This entry holds the shear modulus, Debye temperature and elastic constant C11 of 7 crystals that contain oxygen, as calculated with PBEsol+U in SIESTA 5.4.2.

<table>
<tr><th>crystal</th><th>shear modulus (GPa)</th><th>elastic Debye temperature (K)</th><th>C11 (GPa)</th></tr>
<tr><td>MgO (rock salt)</td><td>126.69</td><td>927.55</td><td>290</td></tr>
<tr><td>NiO (R-3m)</td><td>116.49</td><td>656.63</td><td>369</td></tr>
<tr><td>ZrGeO4 (I-4m2)</td><td>49.40</td><td>453.69</td><td>298</td></tr>
<tr><td>ScIn2Cu3O6 (P-3m1)</td><td>34.86</td><td>347.33</td><td>184</td></tr>
<tr><td>GaInCu2O4 (P-3m1)</td><td>34.76</td><td>342.21</td><td>185</td></tr>
<tr><td>GaIn2Cu3O6 (P-3m1)</td><td>34.31</td><td>335.18</td><td>174</td></tr>
<tr><td>SnO (rock salt)</td><td>30.17</td><td>277.47</td><td>144</td></tr>
</table>

In this set, ranking by shear modulus gives the same sequence as ranking by Debye temperature, with no exceptions. Taking the 3 crystals that contain indium separately, their mean Debye temperature comes to 341.57 K, while the others average 578.84 K. The highest Debye temperature in the table belongs to MgO (927.55 K), the lowest to SnO (277.47 K).